# Calculated ionisation energy and minimum direct gap for films that contain oxygen

This table contains calculated values of ionisation energy and minimum direct gap for 10 films that contain oxygen. The calculations used LDA and were carried out in VASP.

| crystal | crystal structure | film | ionisation energy (eV) | minimum direct gap (eV) |
|---|---|---|---|---|
| MgSnO3(0001) | R-3 | 13.9 Å | 6.3 | 3.17 |
| ScTaO4(001) | P2/c | 10.1 Å | 7.0 | 3.23 |
| YTaO4(010) | P2/c | 5.4 Å | 8.0 | 4.70 |
| ZrO2(010) | P2_1/c | 7.8 Å | 3.9 | 2.10 |
| LiNbO3(0001) | R-3 | 13.9 Å | 7.0 | 3.95 |
| SrCd2Sn3O9(0001) | – | 15 Å, Sr at the surface | 3.5 | 1.71 |
| TaNbO5(100) | Pmn2_1 | 9.5 Å | 6.4 | 2.09 |
| Sr2HfTiO6(100) | I4/m | 8.3 Å | 6.5 | 3.01 |
| Mg4CdO5(010) | Immm | 8.6 Å | 5.3 | 2.29 |
| Sr2TiSnO6(100) | I4/m | 11.1 Å | 6.6 | 2.71 |

The data show a tendency for a larger minimum direct gap to go with a higher ionisation energy. MgSnO3(0001) and Sr2TiSnO6(100) deviate from this tendency. MgSnO3(0001) has the larger minimum direct gap of the two (3.17 eV against 2.71 eV), yet its ionisation energy is lower than that of Sr2TiSnO6(100) (6.3 eV against 6.6 eV). A close match in minimum direct gap between ZrO2(010) and TaNbO5(100) (2.10 eV, 2.09 eV) is accompanied by a clear difference in ionisation energy (3.9 eV, 6.4 eV).